# Results for crystals that contain aluminium: density of states near the Fermi level and mean nearest-neighbour distance

This table collects the density of states near the Fermi level and mean nearest-neighbour distance of 8 crystals that contain aluminium. The values come from N12 calculations carried out in VASP.

| crystal | structure | DOS within 0.2 eV of the Fermi level (states/eV per atom) | mean nearest-neighbour distance (Å) |
|---|---|---|---|
| Ti5Al4Cu | P4/mmm | 0.9 | 2.7640 |
| Sc3Al3Ga2Pt | P-62m | 0.3 | 2.6485 |
| Sc3Al3Ga2Ir | P-62m | 0.4 | 2.6415 |
| Sc3Al3Ga2Ru | P-62m | 0.6 | 2.6408 |
| Sc3Al3Ga2Ni | P-62m | 0.3 | 2.6019 |
| Al4CuIr5 | P4/mmm | 0.2 | 2.5463 |
| Al5CoRu4 | P4/mmm | 0.7 | 2.5444 |
| Al4Ni5Cu | P4/mmm | 0.4 | 2.4533 |

At the two ends of the range in mean nearest-neighbour distance stand Ti5Al4Cu, with 2.7640 Å, and Al4Ni5Cu, with 2.4533 Å. The data give no clear trend of mean nearest-neighbour distance with density of states near the Fermi level.